# Effective electron mass, static permittivity and birefringence of crystals that contain sulfur from calculation

Here you find 9 crystals that contain sulfur with their effective electron mass, static permittivity and birefringence, each calculated with PBEsol in VASP.

```
crystal    structure  electron mass (mₑ)  static relative permittivity  birefringence, extraordinary less ordinary index
HfTiS4           I-4                 1.2                          9.14                                             0.137
Zn3BeS4         P3m1                 0.2                          8.52                                             0.049
Be2AlCuS4      I-42m                 0.4                          8.31                                             0.020
ZnS           P6_3mc                 0.2                          8.93                                             0.012
Na8S3O         Pm-3m                 0.3                          8.27                                             0.000
Na3CaYS4       P-43m                 0.6                          7.32                                             0.000
Li4SeS          R-3m                 0.4                          7.67                                            -0.004
Na3AsS3          R3c                 1.0                         12.06                                            -0.096
Na2Be3S4       P-6m2                 0.6                          6.51                                            -0.335
```

The effective electron mass and the birefringence show no clear relation in this table.